Computed minimum optical phonon frequency and mean nearest-neighbour distance: crystals that contain phosphorus

We calculated the minimum optical phonon frequency and mean nearest-neighbour distance for 11 crystals that contain phosphorus and collected the results in the table below. The method was PET-OMAD-S, and the program was UPET.

```
crystal	structure	min. optical phonon at Γ (cm⁻¹)	mean nearest-neighbour distance (Å)
BaNaInP2	P-4m2	-58	2.972
NbP2	P6/mmm	-34	2.514
In2PbP2	Cmcm	30	2.592
YAlAsP	R3m	46	2.477
K4PI	R-3m	48	3.229
Ga2InP3	Imm2	71	2.383
Ca6P3Br2Cl	P31m	71	2.802
Ta2ReMoP4	Pmm2	92	2.455
TaNb5P6	Pmm2	123	2.522
NbAsP	C2/m	138	2.490
MgAgP	half-Heusler	168	2.617
```

Looking down the minimum optical phonon frequency column, we found the largest value for MgAgP (168 cm⁻¹) and the smallest for BaNaInP2 (-58 cm⁻¹). In this set of crystals, the mean nearest-neighbour distance told us little about the minimum optical phonon frequency. We saw no clear pattern between them. The mean minimum optical phonon frequency was 14 cm⁻¹ for the 3 crystals that contain indium and 82 cm⁻¹ for all the others. We listed imaginary frequencies as negative numbers in this table. Wherever one appeared, the structure was not stable in the form we had computed. These results did not show whether each of the crystals can be made in practice, and some of them exist only on paper.